### Table of density of states near the Fermi level and distance to the site's neighbours for point defects in crystals that contain titanium

Listed are 13 point defects in crystals that contain titanium. For each, density of states near the Fermi level and distance to the site's neighbours were calculated with LDA, using Quantum ESPRESSO.

| crystal | crystal structure | defect | DOS within 0.4 eV of the Fermi level (states/eV per atom) | mean distance to neighbours (Å) |
|---|---|---|---|---|
| HfTiN2 | P4/mmm | 25% W | 0.36 | 2.154 |
| Ti2TaSiC2 | P-6m2 | 25% W | 0.37 | 2.168 |
| TiMoN2 | P-6m2 | 25% Nb | 0.26 | 2.169 |
| Ti2O3 | R-3c | 16.7% F | 0.44 | 2.205 |
| HfTiC2 | R-3m | Ag-doped, cell of 28 atoms | 0.22 | 2.256 |
| Ti2SeS | Pmm2 | Br-doped, +1.2% biaxial strain in the (010) plane, cell of 32 atoms | 0.37 | 2.549 |
| LiTiS2 | P-3m1 | 25% As | 0.45 | 2.582 |
| TiRu | CsCl type | 25% Zn | 0.60 | 2.597 |
| TiSi | Pnma | 25% Mg | 0.56 | 2.675 |
| ZrHf2TiSi8 | Pm | As-doped, cell of 24 atoms | 0.30 | 2.677 |
| Ti4Si3Ge | Cmmm | 6.25% Sc | 0.60 | 2.772 |
| TiNbSi4 | F222 | 16.7% Zr | 0.26 | 2.859 |
| Ti4AlInC2 | P-6m2 | Si-doped, cell of 32 atoms | 0.36 | 2.913 |

Distance to the site's neighbours is almost equal for TiSi with 25% Mg (2.675 Å) and As-doped ZrHf2TiSi8 (2.677 Å), whereas density of states near the Fermi level is 0.56 states/eV per atom and 0.30 states/eV per atom respectively. In this table, density of states near the Fermi level does not follow distance to the site's neighbours in any clear way. Mean density of states near the Fermi level: 0.29 states/eV per atom for the 3 crystals that contain hafnium, 0.43 states/eV per atom for the rest.